Using VASP with PBE, we computed the volume per atom and density of 9 crystals that contain aluminium. The table gives the values. The mean atomic mass in the table was taken from the formula, not calculated.

```json
[
  {"crystal": "LiAl7", "structure": "F-43m", "volume per atom (Å³)": 22.40, "mean atomic mass (u)": 24.5, "density (g/cm³)": 1.8},
  {"crystal": "Al5Cl2", "structure": "P4/mmm", "volume per atom (Å³)": 21.36, "mean atomic mass (u)": 29.4, "density (g/cm³)": 2.3},
  {"crystal": "Al3BN2", "structure": "C2/m", "volume per atom (Å³)": 13.70, "mean atomic mass (u)": 20.0, "density (g/cm³)": 2.4},
  {"crystal": "Al4As", "structure": "P4/mmm", "volume per atom (Å³)": 20.23, "mean atomic mass (u)": 36.6, "density (g/cm³)": 3.0},
  {"crystal": "AlB2As3", "structure": "Cmmm", "volume per atom (Å³)": 16.13, "mean atomic mass (u)": 45.6, "density (g/cm³)": 4.7},
  {"crystal": "AlCo", "structure": "rock salt", "volume per atom (Å³)": 13.73, "mean atomic mass (u)": 43.0, "density (g/cm³)": 5.2},
  {"crystal": "ScAlTlAs3", "structure": "P-6m2", "volume per atom (Å³)": 23.44, "mean atomic mass (u)": 83.5, "density (g/cm³)": 5.9},
  {"crystal": "Al4Pt", "structure": "P-3m1", "volume per atom (Å³)": 16.14, "mean atomic mass (u)": 60.6, "density (g/cm³)": 6.2},
  {"crystal": "Al2W3", "structure": "I4/mmm", "volume per atom (Å³)": 15.71, "mean atomic mass (u)": 121.1, "density (g/cm³)": 12.8}
]
```

We found no clear connection between the density and the volume per atom of these crystals. Density follows from two numbers: the mean atomic mass in u and the volume per atom in Å³. Their quotient times 1.6605 is the density in g/cm³. The largest volume per atom in the table was found for ScAlTlAs3, at 23.44 Å³. The smallest volume per atom was that of Al3BN2, at 13.70 Å³.